For 11 phosphorus-doped crystals that contain sulfur I have put together the distance to the site's neighbours and change in volume per atom below. None of these numbers are measured. They come from PBEsol calculations run in VASP.

| crystal | crystal structure | defect | mean distance to neighbours (Å) | change in volume (%) |
|---|---|---|---|---|
| Cd3Hg3Se4S2 | P3m1 | P-doped, cell of 36 atoms | 2.466 | -0.948 |
| Co9S8 | Fm-3m | P-doped, cell of 34 atoms | 2.212 | -0.107 |
| CuSbS2 | Pnma | P-doped, cell of 32 atoms | 2.351 | -0.151 |
| Mg6TeSe3S2 | P3m1 | P-doped, cell of 36 atoms | 2.509 | 0.164 |
| LaS2 | P2_1/c | P-doped, cell of 24 atoms | 2.934 | 0.200 |
| Pb3SeS2 | P2/m | P-doped, cell of 24 atoms | 2.881 | -2.002 |
| Zn3Se2S | P3m1 | P-doped, cell of 24 atoms | 2.307 | 0.038 |
| ZrSiS | Cmme | P-doped, +1.6% biaxial strain in the (110) plane, cell of 24 atoms | 2.686 | 0.122 |
| Cd4TeSeS2 | I-42m | P-doped, cell of 32 atoms | 2.495 | -2.102 |
| ZnS | wurtzite | P-doped, cell of 36 atoms | 2.293 | 0.116 |
| Mg2Zn2Se3S | P3m1 | P-doped, cell of 32 atoms | 2.441 | 0.530 |

P-doped Mg2Zn2Se3S has the largest change in volume per atom in the table, at 0.530 %. The smallest change in volume per atom belongs to P-doped Cd4TeSeS2, at -2.102 %. Knowing the change in volume per atom of a crystal here tells you little about its distance to the site's neighbours.